**Computed density, volume per atom and formation energy for a set of crystals that contain yttrium**

Table 1 gives calculated values of density, volume per atom and formation energy for 13 crystals that contain yttrium. The calculations used WC and were run in Quantum ESPRESSO. Mean atomic masses are fixed by the composition. They do not depend on the calculations.

| crystal | structure | density (g/cm³) | volume per atom (Å³) | mean atomic mass (u) | formation energy (eV/atom) |
|---|---|---|---|---|---|
| YAg3 | Fm-3m | 8.72 | 19.635 | 103.1 | -0.25 |
| Y3TlC | Pm-3m | 6.96 | 23.067 | 96.6 | -0.57 |
| YCuO3 | cubic perovskite | 6.36 | 10.467 | 40.1 | -1.91 |
| YAgTeS | Pmm2 | 6.01 | 24.633 | 89.1 | -1.07 |
| YZn | CsCl type | 5.89 | 21.741 | 77.1 | -0.37 |
| YGaCO | P6_3mc | 5.74 | 13.510 | 46.7 | -1.40 |
| YAsO4 | I4_1/amd | 4.77 | 13.219 | 38.0 | -2.38 |
| Y2VAsO8 | I-4m2 | 4.52 | 13.208 | 36.0 | -2.74 |
| YAlCO | P6_3mc | 4.51 | 13.248 | 36.0 | -1.71 |
| YScCO | P6_3mc | 4.45 | 15.097 | 40.5 | -1.88 |
| YVO4 | I4_1/amd | 4.28 | 13.191 | 34.0 | -3.10 |
| YAl3 | Fm-3m | 3.61 | 19.516 | 42.5 | -0.10 |
| YAl2Si2 | P-3m1 | 3.34 | 19.781 | 39.8 | -0.41 |

Crystals with a larger volume per atom tend to have a higher formation energy. A counterexample is found in YAgTeS and YAl3. With 24.633 Å³ against 19.516 Å³, YAgTeS has the larger volume per atom. With -1.07 eV/atom against -0.10 eV/atom, its formation energy is still lower than that of YAl3. With 13.248 Å³ and 13.191 Å³, the volumes per atom of YAlCO and YVO4 are close. Their formation energies of -1.71 eV/atom and -3.10 eV/atom are not.